## The degrees of spin polarisation near the Fermi level of crystals of the NiAs type, as calculated

The table below gives the degrees of spin polarisation near the Fermi level of 7 crystals of the NiAs type, as calculated with r2SCAN in VASP 6.6.1. Before these calculations, the structures were relaxed with PBE. The mean atomic mass in the table was not calculated but follows from the formula of each crystal.

| crystal | degree of spin polarisation (%) | mean atomic mass (u) |
|---|---|---|
| FeTe | 45.8 | 92 |
| CrAs | 62.3 | 63 |
| CrSe | 98.2 | 65 |
| FeSb | 57.5 | 89 |
| MnSb | 5.9 | 88 |
| CrSb | 70.2 | 87 |
| CrPb | 5.2 | 130 |

A tendency can be seen for the mean atomic mass to be lower where the degree of spin polarisation near the Fermi level is higher. Against this tendency, FeTe has a higher degree of spin polarisation near the Fermi level than MnSb (45.8 % against 5.9 %) and still a higher mean atomic mass (92 u against 88 u).